## Sheets that contain tellurium and their band gap, interlayer binding energy and layer spacing

We ran PBE+D3(BJ) calculations in VASP on 11 sheets that contain tellurium, and what you see in the table are the resulting band gap, interlayer binding energy and layer spacing.

```json
[
  {"crystal": "VTe2", "form": "parallel, Te over a deeper Te", "band gap (eV)": 0.00, "binding energy of the two layers (J/m²)": 0.58, "layer spacing (Å)": 6.503},
  {"crystal": "MoTeS", "form": "parallel, S over a hollow", "band gap (eV)": 0.00, "binding energy of the two layers (J/m²)": 0.54, "layer spacing (Å)": 6.495},
  {"crystal": "ZrTe2", "form": "parallel, Te over a deeper Te", "band gap (eV)": 0.00, "binding energy of the two layers (J/m²)": 0.54, "layer spacing (Å)": 6.603},
  {"crystal": "WTeS", "form": "turned 180°, S over a hollow", "band gap (eV)": 0.20, "binding energy of the two layers (J/m²)": 0.53, "layer spacing (Å)": 6.582},
  {"crystal": "WTeSe", "form": "turned 180°, Se over a hollow", "band gap (eV)": 0.89, "binding energy of the two layers (J/m²)": 0.52, "layer spacing (Å)": 6.773},
  {"crystal": "ZrTeSe", "form": "parallel, Se over Se", "band gap (eV)": 0.00, "binding energy of the two layers (J/m²)": 0.47, "layer spacing (Å)": 6.364},
  {"crystal": "HfTe2", "form": "parallel, Te over Hf", "band gap (eV)": 0.00, "binding energy of the two layers (J/m²)": 0.43, "layer spacing (Å)": 6.846},
  {"crystal": "BiSbTeSe2", "form": "turned 180°, Se over Sb", "band gap (eV)": 0.61, "binding energy of the two layers (J/m²)": 0.39, "layer spacing (Å)": 9.821},
  {"crystal": "BiSbTe2S", "form": "parallel, Te over Te", "band gap (eV)": 0.65, "binding energy of the two layers (J/m²)": 0.24, "layer spacing (Å)": 10.764},
  {"crystal": "SbAsTeSe2", "form": "parallel, Se over Se", "band gap (eV)": 0.46, "binding energy of the two layers (J/m²)": 0.24, "layer spacing (Å)": 10.433},
  {"crystal": "GaTe", "form": "parallel, Te over Te", "band gap (eV)": 1.10, "binding energy of the two layers (J/m²)": 0.19, "layer spacing (Å)": 9.097}
]
```

A crystal with a larger band gap here usually has a lower interlayer binding energy, though it isn't a strict rule. If you compare WTeS with HfTe2, it goes against the trend. WTeS has the larger band gap (0.20 eV against 0.00 eV), and still its interlayer binding energy (0.53 J/m²) is higher than that of HfTe2 (0.43 J/m²).